# Table of layer spacing, minimum direct gap and mean nearest-neighbour distance for sheets that contain molybdenum

For 9 sheets that contain molybdenum, the layer spacing, minimum direct gap and mean nearest-neighbour distance were calculated with LDA, using SIESTA 5.4.2. The table collects the results.

```
crystal                         form  layer spacing (Å)  minimum direct gap (eV)  mean nearest-neighbour distance (Å)
MoS2                        5 layers             5.9698                     1.78                               2.3887
MoSeS      parallel, S over a hollow             6.1791                     1.10                               2.4353
W2MoSe3S3                   2 layers             6.1851                     1.53                               2.4321
WMoSe2S2                    3 layers             6.2057                     1.44                               2.4321
Mo2Se3S                     2 layers             6.2770                     1.43                               2.4568
MoSe2           parallel, Se over Mo             6.3994                     1.53                               2.5271
MoTe4Br                     2 layers             6.4083                     0.82                               2.7732
WMoSe4                      3 layers             6.4194                     1.30                               2.5291
MoTeSe                      2 layers             6.6225                     0.88                               2.5936
```

MoS2 has the largest minimum direct gap in the table, 1.78 eV, and MoTe4Br has the smallest, at 0.82 eV. There is a tendency for the mean nearest-neighbour distance to be smaller in crystals whose minimum direct gap is larger. The tendency does not hold for MoSe2 and MoSeS. The minimum direct gap of MoSe2 is larger (1.53 eV against 1.10 eV), but its mean nearest-neighbour distance is larger (2.5271 Å against 2.4353 Å). Among the 5 crystals that contain sulfur, the mean minimum direct gap is 1.46 eV. The other crystals give a mean of 1.13 eV.